### Films with (11-20) faces: density of states near the Fermi level, work function and surface energy

The table below lists the calculated density of states near the Fermi level, work function and surface energy of 12 films with (11-20) faces. All values were obtained with PBEsol in the unnamed plane-wave code.

| crystal | crystal structure | film | DOS within 0.2 eV of the Fermi level (states/eV per atom) | work function (eV) | surface energy (J/m²) |
|---|---|---|---|---|---|
| Co6Cu(11-20) | R-3m | 6.1 Å | 1.1 | 4.61 | 2.77 |
| AlNiCu(11-20) | P3m1 | 6.7 Å | 0.6 | 4.46 | 1.83 |
| FeCo6(11-20) | R-3m | 6.1 Å | 1.2 | 4.53 | 2.88 |
| ZrHfNbN3(11-20) | P3m1 | 7.9 Å | 0.5 | 3.41 | 2.83 |
| Al6CoNiCu2(11-20) | P3m1 | 4.0 Å | 0.7 | 4.59 | 1.71 |
| GaAl3As4(11-20) | P-3m1 | 9.3 Å | 0.4 | 5.25 | 0.72 |
| Ti6NO2(11-20) | P-31m | 7.7 Å | 1.3 | 3.42 | 2.83 |
| CoPt(11-20) | WC type | 6.7 Å | 1.4 | 5.01 | 2.48 |
| CoW(11-20) | WC type | 8.1 Å | 1.1 | 4.29 | 3.02 |
| Ti2GaC(11-20) | P6_3/mmc | 7.6 Å | 0.8 | 3.17 | 2.64 |
| AlInSbN(11-20) | P3m1 | 9.7 Å | 0.1 | 4.41 | 0.21 |
| InCuO2(11-20) | R3m | 5.1 Å | 0.5 | 4.73 | 0.83 |

- When the crystals are compared pairwise, the one with the higher density of states near the Fermi level mostly has the higher surface energy too.
- Against this trend, CoPt(11-20) has a higher density of states near the Fermi level than ZrHfNbN3(11-20) (1.4 states/eV per atom versus 0.5 states/eV per atom), and still the surface energy of CoPt(11-20) is lower: 2.48 J/m² against 2.83 J/m².
- Among these crystals, CoPt(11-20) has the highest density of states near the Fermi level (1.4 states/eV per atom), while AlInSbN(11-20) has the lowest (0.1 states/eV per atom).